**The maximum atomic spin moments of crystals that contain manganese from calculation**

Below are the maximum atomic spin moments of 20 crystals that contain manganese, obtained from r2SCAN calculations in the unnamed code. The calculations rest on structures relaxed earlier with PBEsol. The mean atomic mass requires no calculation, since the formula alone fixes it.

| crystal | structure | mean atomic mass (u) | max. spin moment of an atom (μB) |
|---|---|---|---|
| MnPtSe2 | Pmma | 101.99 | 3.763 |
| Mn2ZnS3 | C2/c | 45.24 | 4.288 |
| Mn3In2Re3C2 | P4mm | 97.71 | 2.923 |
| LiMn2O3 | C2/c | 27.47 | 3.956 |
| V2Mn2O7 | C2/m | 29.43 | 3.833 |
| MnInO3 | Pnma | 43.55 | 3.387 |
| NbMnC | Pnc2 | 53.29 | 2.431 |
| Mn2GaCo4Sn | R-3m | 66.76 | 3.104 |
| MnCo2Ni | P3m1 | 57.87 | 3.059 |
| MnPtTeSe | Pma2 | 114.15 | 3.782 |
| MnPtTe2 | Pmma | 126.30 | 3.686 |
| MnSe2 | Pa-3 | 70.96 | 3.146 |
| Mn2ZnS3 | C2/m | 45.24 | 4.311 |
| Y2MnNiPb2 | P-4m2 | 117.64 | 3.970 |
| MnPtTeSe | Pmma | 114.15 | 3.724 |
| MnPd2 | Pnma | 89.26 | 4.082 |
| Mg3MnO4 | C2/m | 23.98 | 4.160 |
| MnCoB2 | Pmc2_1 | 33.87 | 2.026 |
| ScMnNi2P2 | Pmc2_1 | 46.54 | 3.555 |
| Mn2Fe3Ni7 | Fmmm | 57.36 | 3.368 |

No crystal in the table exceeds Mn2ZnS3 (C2/m) in maximum atomic spin moment, at 4.311 μB, and none falls below MnCoB2, at 2.026 μB. Ranked by maximum atomic spin moment, the crystals show no orderly sequence in mean atomic mass. With a maximum atomic spin moment of 4.082 μB, MnPd2 nearly matches Mg3MnO4 at 4.160 μB, yet the mean atomic mass differs markedly, 89.26 u against 23.98 u.